We calculated elastic constant C12, mean nearest-neighbour distance and elastic constant C13 for 10 crystals that contain potassium. The runs used PET-OMAD-S in UPET 0.3.1. Results are in the table.

```
crystal           C12 (GPa)  mean nearest-neighbour distance (Å)  C13 (GPa)
KYAu10 (P6/mmm)       85.76                                 2.84         94
KTi2PC (P4mm)         68.91                                 2.31         19
KGaS2 (I-42d)         27.28                                 2.49         22
K2O (rutile)          25.68                                 2.64         13
KGaCuAs2 (P-4m2)      23.55                                 2.64         19
K2PtC2 (P-3m1)        19.37                                 2.09          9
K3BrCl2 (I4/mmm)      16.24                                 3.13          6
KNaPdH4 (I-4m2)       15.25                                 1.94          8
KLi3H8N4 (I-4)         9.04                                 1.34          7
K2PdBr4 (P4/mmm)       4.39                                 2.70          6
```

The trend is positive. Crystals whose elastic constant C13 is higher usually show a higher elastic constant C12. KLi3H8N4 and K3BrCl2 do not fit. With 7 GPa against 6 GPa, KLi3H8N4 has the higher elastic constant C13. Its elastic constant C12, 9.04 GPa, is nonetheless lower than that of K3BrCl2, 16.24 GPa. The elastic constant C12 of KYAu10 is the highest in the set (85.76 GPa). The elastic constant C12 of K2PdBr4 is the lowest (4.39 GPa).